The electron affinity, ionisation energy and minimum direct gap given below for 16 films that contain arsenic were obtained from r2SCAN calculations performed with GPAW.

```
crystal          crystal structure    film  electron affinity (eV)  ionisation energy (eV)  minimum direct gap (eV)
TaAs(100)                   I4_1md   3.5 Å                   4.754                    4.99                    0.244
RuAs4(010)                  P2_1/c  10.2 Å                   4.716                    4.95                    0.345
Al3AsPN(11-20)                P3m1   5.5 Å                   4.450                    5.44                    1.043
BaCdAsF(100)                P4/nmm   6.6 Å                   2.704                    3.59                    1.046
CuGeAsSe(11-20)                R3m   3.9 Å                   4.264                    5.34                    1.127
In3AsP2(010)                  Imm2  12.6 Å                   4.119                    5.26                    1.140
AlIn2As3(010)                 Imm2  12.6 Å                   3.899                    5.20                    1.300
ZnSiAsP(010)                    Cc  11.6 Å                   4.586                    5.58                    1.312
Al2GaSbAs2(100)              I-4m2   8.4 Å                   4.035                    5.13                    1.344
MgCdAsCl(11-20)               P3m1   4.4 Å                   3.925                    5.60                    1.844
GaAs(001)                     Pa-3   6.9 Å                   3.924                    5.53                    1.963
Tl3AsSe3(11-20)                R3m   4.9 Å                   2.603                    4.66                    2.052
AlInAsP(11-20)                P3m1   8.2 Å                   3.691                    5.71                    2.138
AlGa4As5(010)                   Cm   4.0 Å                   3.596                    5.60                    2.155
In2AsP(001)                  P2_13   3.7 Å                   3.580                    5.62                    2.244
AlGa2As3(010)               Cmc2_1   3.5 Å                   3.228                    5.69                    2.594
```

- AlInAsP(11-20) shows the highest ionisation energy of all entries, 5.71 eV. At the other end of the range lies BaCdAsF(100), with 3.59 eV.
- There is a broad tendency for the minimum direct gap to increase with the ionisation energy: entries with a higher ionisation energy mostly show a larger minimum direct gap.
- A comparison of Al3AsPN(11-20) and Tl3AsSe3(11-20) runs against this tendency. Al3AsPN(11-20) has the higher ionisation energy of the two (5.44 eV against 4.66 eV), while its minimum direct gap (1.043 eV) is smaller than that of Tl3AsSe3(11-20) (2.052 eV).